Calculations with PBE+D3(BJ) in GPAW 26.7.0 supply the substitution energy and maximum atomic spin moment of 8 point defects in crystals that contain molybdenum, and the table collects the results.

| crystal | crystal structure | defect | substitution energy (eV) | max. spin moment of an atom (μB) |
|---|---|---|---|---|
| VMoS4 | P-6m2 | W-doped, cell of 24 atoms | 0.1 | 0.68 |
| VMoSe2S2 | P-6m2 | I-doped, cell of 24 atoms | 0.3 | 0.00 |
| TiMoTe2S2 | P-6m2 | P-doped, cell of 24 atoms | 0.4 | 0.14 |
| ZrMoS4 | P-6m2 | V-doped, cell of 24 atoms | 1.3 | 0.80 |
| Mo2SeS3 | C2/m | Fe-doped, cell of 24 atoms | 2.6 | 1.73 |
| W2Mo2Se5S3 | P3m1 | Fe-doped, cell of 36 atoms | 2.6 | 1.35 |
| WMoSe4 | P-6m2 | Sb-doped, +2.4% biaxial strain in the (0001) plane, cell of 24 atoms | 4.2 | 0.23 |
| WMoS4 | P-3m1 | Bi-doped, cell of 48 atoms | 6.6 | 0.18 |

The maximum atomic spin moment does not appear to follow the substitution energy in any clear way for these crystals. A mean substitution energy of 4.5 eV is found for the 3 crystals that contain tungsten, against 0.9 eV for all the rest. Of all the crystals in the table, Bi-doped WMoS4 has the highest substitution energy, at 6.6 eV, whereas W-doped VMoS4 has the lowest substitution energy, at 0.1 eV.